Crystals that contain arsenic: band gap and effective electron mass

We calculated the band gap and effective electron mass of 7 crystals that contain arsenic with RPBE, using SIESTA 5.4.2, and collect the values below. Structures used here come from earlier relaxations with PBE. The mean atomic mass listed here is derived from the formula rather than calculated.

| crystal | band gap (eV) | electron mass (mₑ) | mean atomic mass (u) |
|---|---|---|---|
| Ga2In3As2P3 (Imm2) | 0.4 | 0.038 | 72.67 |
| Ga10SbAsP8 (Pm) | 0.5 | 0.106 | 57.09 |
| Al4Ga4As5PN2 (Cm) | 0.5 | 0.104 | 51.28 |
| Al4GaAs5 (Imm2) | 1.6 | 0.102 | 55.23 |
| NbAsO5 (P4/nmm) | 3.0 | 0.472 | 35.40 |
| Al2Ga4As3P3 (P3m1) | 1.0 | 0.156 | 54.21 |
| In5AsP4 (Imm2) | 0.5 | 0.040 | 77.29 |

- NbAsO5 reaches the largest effective electron mass in the table (0.472 mₑ), while Ga2In3As2P3 has the smallest (0.038 mₑ).
- Crystals with a larger effective electron mass mostly have a lower mean atomic mass.
- Ga10SbAsP8 and Al4Ga4As5PN2 go against this tendency. Ga10SbAsP8 has the larger effective electron mass (0.106 mₑ against 0.104 mₑ), yet its mean atomic mass, 57.09 u, is higher than that of Al4Ga4As5PN2, 51.28 u.